For 12 crystals of the NiAs type, the formation energy and lattice parameter a were calculated with LAK. The calculations were done in VASP. The table shows the results. The mean atomic mass follows from the formula alone. No calculation was needed for it.

```json
[
  {"crystal": "ZrS", "formation energy (eV/atom)": -1.6545, "a (Å)": 3.44, "mean atomic mass (u)": 61.6},
  {"crystal": "ZrSe", "formation energy (eV/atom)": -1.2757, "a (Å)": 3.57, "mean atomic mass (u)": 85.1},
  {"crystal": "ZrTe", "formation energy (eV/atom)": -0.7766, "a (Å)": 3.80, "mean atomic mass (u)": 109.4},
  {"crystal": "PtSn", "formation energy (eV/atom)": -0.5450, "a (Å)": 4.19, "mean atomic mass (u)": 156.9},
  {"crystal": "PtSb", "formation energy (eV/atom)": -0.4021, "a (Å)": 4.24, "mean atomic mass (u)": 158.4},
  {"crystal": "AlP", "formation energy (eV/atom)": -0.3516, "a (Å)": 3.60, "mean atomic mass (u)": 29.0},
  {"crystal": "PdSb", "formation energy (eV/atom)": -0.3369, "a (Å)": 4.20, "mean atomic mass (u)": 114.1},
  {"crystal": "CrTe", "formation energy (eV/atom)": -0.2927, "a (Å)": 4.20, "mean atomic mass (u)": 89.8},
  {"crystal": "AlAs", "formation energy (eV/atom)": -0.1605, "a (Å)": 3.80, "mean atomic mass (u)": 51.0},
  {"crystal": "TiSn", "formation energy (eV/atom)": 0.0040, "a (Å)": 4.00, "mean atomic mass (u)": 83.3},
  {"crystal": "MoC", "formation energy (eV/atom)": 0.0647, "a (Å)": 2.94, "mean atomic mass (u)": 54.0},
  {"crystal": "GaAs", "formation energy (eV/atom)": 0.1051, "a (Å)": 3.82, "mean atomic mass (u)": 72.3}
]
```

Crystals with a higher mean atomic mass tend to have a larger lattice parameter a as well. This is a general trend and not a strict rule. One exception can be seen when ZrSe is compared with AlAs. ZrSe has the higher mean atomic mass, 85.1 u against 51.0 u. But its lattice parameter a is smaller, 3.57 Å against 3.80 Å. The largest lattice parameter a in the table belongs to PtSb (4.24 Å). The smallest lattice parameter a belongs to MoC (2.94 Å). The crystals ZrS 3.44 Å, ZrSe 3.57 Å, ZrTe 3.80 Å differ in only one element. This element moves down the group, and the lattice parameter a increases each time.